For 15 films with (001) faces, the table shows density of states near the Fermi level and mean nearest-neighbour distance. These are results of PBE calculations run in CP2K.

```
crystal          crystal structure                     film  DOS within 0.2 eV of the Fermi level (states/eV per atom)  mean nearest-neighbour distance (Å)
YAs(001)                         –   12 Å, Y at the surface                                                        0.1                                2.871
LaSb(001)                rock salt                   19.4 Å                                                        0.1                                3.244
HfC(001)                 rock salt                   11.6 Å                                                        0.1                                2.275
Zr2Hf3C5(001)                    –  12 Å, Zr at the surface                                                        0.2                                2.280
Zr2Hf3Ge10(001)                  –   9 Å, Zr at the surface                                                        0.3                                2.678
NbC(001)                 rock salt                    6.7 Å                                                        0.4                                2.168
NiSi(001)                        –  11 Å, Si at the surface                                                        0.4                                2.284
TiN(001)                 rock salt                   10.6 Å                                                        0.4                                2.080
VB(001)                       Cmcm                    8.9 Å                                                        0.5                                1.972
SnP(001)                 rock salt                   11.2 Å                                                        0.5                                2.709
Co3NiSi4(001)                 P2_1                    8.9 Å                                                        0.5                                2.314
IrO2(001)                        –  10 Å, Ir at the surface                                                        0.7                                1.929
SrRuO3(001)                   Pnma                    8.3 Å                                                        1.0                                2.059
WGe2(001)                   I4/mmm                    4.1 Å                                                        1.2                                2.687
Zr2Ag(001)                  I4/mmm                   12.1 Å                                                        1.4                                3.015
```

The mean nearest-neighbour distance ranges from 1.929 Å for IrO2(001) to 3.244 Å for LaSb(001). In this set, the mean nearest-neighbour distance does not follow the density of states near the Fermi level in any clear way.